The table collects the calculated gap between filled and empty levels and defect formation energy of 20 oxygen vacancies in crystals that contain oxygen, obtained with r2SCAN as implemented in VASP.

```
crystal,crystal structure,defect,gap between filled and empty levels (eV),defect formation energy (eV)
KNbO3,Amm2,"O vacancy (5-fold site), cell of 29 atoms",0.0,6.2
ScAlO3,R3c,"O vacancy, cell of 69 atoms",2.2,7.1
Mg3Zn5O8,Cm,"O vacancy (site 4 of 6), cell of 31 atoms",2.3,4.3
Ba2CdWO6,Fm-3m,"O vacancy, cell of 29 atoms",1.3,4.6
LiNbO2,P6_3/mmc,"O vacancy, cell of 31 atoms",1.3,6.1
In2O3,R-3c,"O vacancy, cell of 39 atoms",1.4,4.2
Sc2AlInO6,R3,"O vacancy (site 1 of 2), cell of 39 atoms",2.4,6.1
Si3SnO8,C2,"O vacancy (site 3 of 4), cell of 23 atoms",4.5,3.8
GaInCu2O4,Pmma,"O vacancy (next to 1 Cu, 2 Ga and 1 In), cell of 31 atoms",1.2,4.0
SiGe3O8,C2,"O vacancy (site 4 of 4), cell of 23 atoms",4.6,4.2
Na3InP2O8,C2/m,"O vacancy (site 1 of 3), cell of 41 atoms",3.6,4.9
Ag2ReTcO8,I-4,"O vacancy (next to 1 Tc), cell of 23 atoms",1.2,3.6
Hf2SiSnO8,Cmm2,"O vacancy (site 4 of 4), cell of 23 atoms",2.2,4.5
CaWO4,I4_1/a,"O vacancy, cell of 23 atoms",1.6,5.7
Hf4Ti2SiGeO16,P-4m2,"O vacancy (site 2 of 4), cell of 23 atoms",1.1,6.5
Mg2ZnO3,P2_1/m,"O vacancy (next to 5 Mg and 1 Zn), cell of 23 atoms",2.6,6.6
GeO2,P4_2/mnm,"O vacancy, cell of 47 atoms",2.3,2.3
TaGa2SbO8,Cmmm,"O vacancy (next to 1 Ga, 1 Sb and 1 Ta), cell of 23 atoms",1.9,3.9
Na3LiAl4O8,C2,"O vacancy (site 3 of 4), cell of 31 atoms",3.3,6.6
SiO2,C2,"O vacancy (site 7 of 8), cell of 23 atoms",5.6,1.5
```

No clear relation between defect formation energy and gap between filled and empty levels is apparent in this table. A mean gap between filled and empty levels of 3.6 eV is obtained for the 5 crystals that contain silicon, and one of 1.9 eV for the rest.

The defect energies are stated for neutral defects, with atoms exchanged with the pure elements.